**Calculated maximum atomic spin moment and maximum gap near the Fermi level for point defects in crystals that contain zinc**

Calculations with PBE, run in Quantum ESPRESSO, gave the maximum atomic spin moment and maximum gap near the Fermi level of 14 point defects in crystals that contain zinc, which are listed in the table.

| crystal | crystal structure | defect | max. spin moment of an atom (μB) | max. gap near the Fermi level (eV) |
|---|---|---|---|---|
| MgZnGeO4 | C2/m | 12.5% N | 0.41 | 1.6 |
| MgZnO2 | R3m | Zn vacancy, cell of 27 atoms | 0.28 | 2.0 |
| MgZn3O4 | P-4m2 | Ni-doped, cell of 32 atoms | 1.50 | 0.3 |
| ScZnInO4 | Imma | Mn-doped, cell of 28 atoms | 3.30 | 1.3 |
| MgZn2CdO4 | Pm | Au-doped, cell of 32 atoms | 0.19 | 0.5 |
| Mg3ZnO4 | Cmmm | Mg vacancy (site 2 of 2), cell of 31 atoms | 0.23 | 3.0 |
| TiZn2O4 | P4_122 | Ti vacancy, cell of 27 atoms | 0.60 | 1.9 |
| MgZn5O6 | P3m1 | Cu-doped, cell of 36 atoms | 0.56 | 0.2 |
| Zn3BeO4 | Cm | 16.7% Cu | 0.54 | 0.6 |
| Mg3Zn2O5 | R-3m | Cu-doped, cell of 40 atoms | 0.59 | 1.0 |
| Mg5Zn2O7 | C2/m | 10% Cu | 0.60 | 1.4 |
| InGaZnO4 | R3m | Cd-doped, cell of 28 atoms | 0.22 | 0.9 |
| ZnSiN2 | R3m | N vacancy (next to 1 Si), cell of 27 atoms | 0.09 | 1.0 |
| Zn3Ga2O6 | R3m | 16.7% N | 0.61 | 0.4 |

The maximum gap near the Fermi level ranged from 0.2 eV for Cu-doped MgZn5O6 to 3.0 eV for the Mg vacancy in Mg3ZnO4, so these two crystals had the smallest and the largest maximum gap near the Fermi level in the set. Within this set, knowing the maximum gap near the Fermi level of a crystal said little about its maximum atomic spin moment.